Table of maximum atomic spin moment, degree of spin polarisation near the Fermi level and density of states near the Fermi level: crystals that contain ruthenium

For 9 crystals that contain ruthenium, maximum atomic spin moment, degree of spin polarisation near the Fermi level and density of states near the Fermi level were calculated with WC in SIESTA, and the table gives the results. All calculations use structures relaxed with PBE. The mean atomic mass is not a calculated result but follows from the formula.

```
crystal,max. spin moment of an atom (μB),mean atomic mass (u),degree of spin polarisation (%),DOS within 0.2 eV of the Fermi level (states/eV per atom)
MnRu3 (Cmmm),2.89,89.5,15.32,1.8
Fe5Pt2Ru (Cmmm),2.75,96.3,9.07,1.3
CoAg2Ru (Heusler),1.92,93.9,69.65,1.2
Co3Cu5Ru2 (P-6m2),1.38,69.7,14.91,0.8
Al2CoCuRu2 (Cmmm),1.18,63.1,23.42,0.8
CoRuSiGe (Pm),0.57,65.2,23.28,0.6
SrRu2PbO6 (I-42m),1.15,59.3,29.41,0.5
NaRu2BiO6 (R3),1.25,53.0,28.22,0.5
Ca2ZrRuO6 (C2/m),1.35,36.8,99.55,0.3
```

At the ends of the maximum atomic spin moment range stand CoRuSiGe, with 0.57 μB, and MnRu3, with 2.89 μB. A higher density of states near the Fermi level tends to go with a larger maximum atomic spin moment, though not without exceptions. CoRuSiGe and Ca2ZrRuO6 go against this tendency. The density of states near the Fermi level of CoRuSiGe is 0.6 states/eV per atom and that of Ca2ZrRuO6 is 0.3 states/eV per atom, but the maximum atomic spin moment of CoRuSiGe, 0.57 μB, is smaller than that of Ca2ZrRuO6, 1.35 μB. Some of these crystals exist only on paper, and calculations like these do not tell whether all of them can be made.